We calculated the minimum direct gaps of 9 crystals of space group R3m with r2SCAN+D3(BJ), using GPAW 26.7.0, and the results are listed below. The geometries come from an earlier relaxation with PBE. Unlike the other columns, the mean atomic mass is taken from the formula and not from the calculations.

```
crystal   minimum direct gap (eV)  mean atomic mass (u)
Al2CS                        2.21                  24.5
GaBP2                        1.44                  35.6
ZnCdTe2                      1.11                 108.2
Al2SbAs                      0.81                  62.7
GaBSbAs                      1.03                  69.3
MgZnO2                       2.13                  30.4
AlBSbAs                      1.34                  58.6
AlInSbAs                     0.28                  84.6
LiGaSe2                      0.26                  58.7
```

On the whole, a higher mean atomic mass goes with a smaller minimum direct gap in this table. Expect some exceptions. Compare ZnCdTe2 with LiGaSe2: ZnCdTe2 has a higher mean atomic mass (108.2 u versus 58.7 u), and still its minimum direct gap of 1.11 eV is larger than the 0.26 eV of LiGaSe2.